# Calculated band gap, density, effective electron mass and effective hole mass for crystals that contain gallium

The table lists band gap, density, effective electron mass and effective hole mass for 15 crystals that contain gallium. All values were calculated at the r2SCAN level with the unnamed plane-wave code.

| crystal | structure | band gap (eV) | density (g/cm³) | electron mass (mₑ) | hole mass (mₑ) |
|---|---|---|---|---|---|
| Zn2GaPN4 | I-4 | 2.867 | 5.632 | 0.295 | 1.01 |
| GaIn6P7 | R3 | 1.164 | 4.648 | 0.082 | 0.18 |
| Ga6SbAsP4 | C222 | 1.160 | 4.659 | 0.136 | 0.18 |
| ScAlGa2O6 | C2/m | 2.498 | 5.038 | 0.372 | 1.20 |
| GaIn5P6 | P3m1 | 0.837 | 4.621 | 0.114 | 0.21 |
| AlGaInSb3 | Cm | 0.688 | 5.145 | 0.046 | 0.11 |
| ScGaB2O6 | R-3 | 5.039 | 4.157 | 1.890 | 2.09 |
| GaAlP2 | P3m1 | 1.890 | 3.226 | 0.327 | 0.35 |
| Mg2Al3GaO8 | Cm | 4.849 | 4.040 | 0.359 | 2.42 |
| GaAlAs2 | P3m1 | 1.298 | 4.485 | 0.129 | 0.22 |
| Mg2AlGa3O8 | Cm | 3.633 | 4.888 | 0.304 | 2.20 |
| La2ScGaO6 | C2/m | 4.553 | 6.479 | 1.018 | 1.26 |
| GaIn2AsP2 | Cm | 0.842 | 4.900 | 0.066 | 0.15 |
| GaAlSb2 | P3m1 | 0.596 | 4.845 | 0.100 | 0.14 |
| Ga4InP5 | R3m | 1.522 | 4.274 | 0.209 | 0.29 |

The band gap tends to follow the effective hole mass. Higher values of one mostly come with higher values of the other. An example against the trend: GaIn5P6 has an effective hole mass of 0.21 mₑ, GaIn6P7 one of 0.18 mₑ. The band gap of GaIn5P6 is 0.837 eV, which is smaller than 1.164 eV for GaIn6P7. The 5 crystals that contain oxygen have a mean band gap of 4.114 eV. The others average 1.286 eV. One element moves down its group in GaAlP2 1.890 eV, GaAlAs2 1.298 eV, GaAlSb2 0.596 eV. Each step lowers the band gap. The band gap ranges from 0.596 eV for GaAlSb2 to 5.039 eV for ScGaB2O6.